Density, band gap and mean nearest-neighbour distance for crystals of space group R-3m that contain iodine

The following table gives density, band gap and mean nearest-neighbour distance for 10 crystals of space group R-3m that contain iodine. These are calculated values, obtained with SIESTA at the PBE level. Unlike the other columns, the mean atomic mass is fixed by the formula and not calculated.

| crystal | mean atomic mass (u) | density (g/cm³) | band gap (eV) | mean nearest-neighbour distance (Å) |
|---|---|---|---|---|
| CaMgI2F2 | 59.36 | 3.007 | 3.0 | 2.38 |
| CaZnI2F2 | 66.21 | 3.270 | 2.8 | 2.29 |
| CaCdI2F2 | 74.05 | 3.584 | 2.4 | 2.38 |
| Sr2BIN2 | 56.83 | 3.957 | 2.5 | 2.12 |
| CaHgI2F2 | 88.74 | 4.162 | 2.2 | 2.37 |
| Cs4ZrSnI12 | 125.80 | 4.461 | 0.4 | 3.19 |
| Cs4TiSnI12 | 123.39 | 4.463 | 0.3 | 3.15 |
| Cs4HfSnI12 | 130.65 | 4.641 | 0.4 | 3.19 |
| CuAg3I4 | 111.84 | 6.793 | 0.4 | 2.99 |
| CuAu3I4 | 145.26 | 9.090 | 0.0 | 2.95 |

Of the crystals listed, CaMgI2F2 has the largest band gap (3.0 eV) and CuAu3I4 the smallest (0.0 eV). Broadly, density and band gap move in opposite directions: where the density is higher, the band gap is usually smaller. CuAg3I4 and Cs4TiSnI12 are an exception: the density of CuAg3I4 is higher (6.793 g/cm³ against 4.463 g/cm³), but its band gap of 0.4 eV is larger than that of Cs4TiSnI12 (0.3 eV).

Measured band gaps are usually larger than those obtained with PBE.